**A survey of films with (11-20) faces that contain phosphorus: computed surface energy, electron affinity and ionisation energy**

Calculations with Quantum ESPRESSO at the PBE level supply the surface energy, electron affinity and ionisation energy of the 18 films with (11-20) faces that contain phosphorus assembled in the table.

| crystal | crystal structure | film | surface energy (J/m²) | electron affinity (eV) | ionisation energy (eV) |
|---|---|---|---|---|---|
| Zr2Co2SbP(11-20) | R3m | 4.2 Å | 1.63 | 3.45 | 3.6 |
| SrIn2SbP(11-20) | P6_3mc | 4.4 Å | 0.41 | 3.25 | 3.8 |
| In4AsP2N(11-20) | R3m | 10.2 Å | 0.36 | 4.58 | 5.0 |
| In3As2P(11-20) | P3m1 | 6.5 Å | 0.52 | 4.40 | 5.0 |
| In5As3P2(11-20) | R3m | 6.5 Å | 0.52 | 4.40 | 5.0 |
| Al4Sb2AsP(11-20) | R3m | 6.3 Å | 0.59 | 4.94 | 5.1 |
| CdSnP2(11-20) | R3m | 8.5 Å | 0.45 | 4.58 | 5.1 |
| AlGa2SbP2(11-20) | P3m1 | 6.1 Å | 0.58 | 4.84 | 5.1 |
| In5AsP4(11-20) | R3m | 8.5 Å | 0.53 | 4.05 | 5.2 |
| AlGa2As2P(11-20) | P3m1 | 6.0 Å | 0.69 | 4.84 | 5.3 |
| Ga3AsPN(11-20) | P3m1 | 7.5 Å | 0.30 | 4.30 | 5.3 |
| GaInAsP(11-20) | P3m1 | 6.2 Å | 0.52 | 4.30 | 5.4 |
| B2PN(11-20) | P3m1 | 4.3 Å | 0.45 | 5.22 | 5.4 |
| AlInP2(11-20) | R3m | 6.1 Å | 0.73 | 4.78 | 5.5 |
| AlGaInP3(11-20) | P3m1 | 6.0 Å | 0.73 | 4.82 | 5.5 |
| Al2PN(11-20) | P3m1 | 3.5 Å | 0.36 | 3.07 | 5.7 |
| GaAlP2(11-20) | R3m | 3.9 Å | 0.64 | 3.75 | 5.8 |
| Al2GaP3(11-20) | P3m1 | 3.9 Å | 0.67 | 3.75 | 5.9 |

The ionisation energies do not follow the surface energies in any recognisable way across these crystals. The surface energy spans the range from 0.30 J/m² for Ga3AsPN(11-20) to 1.63 J/m² for Zr2Co2SbP(11-20).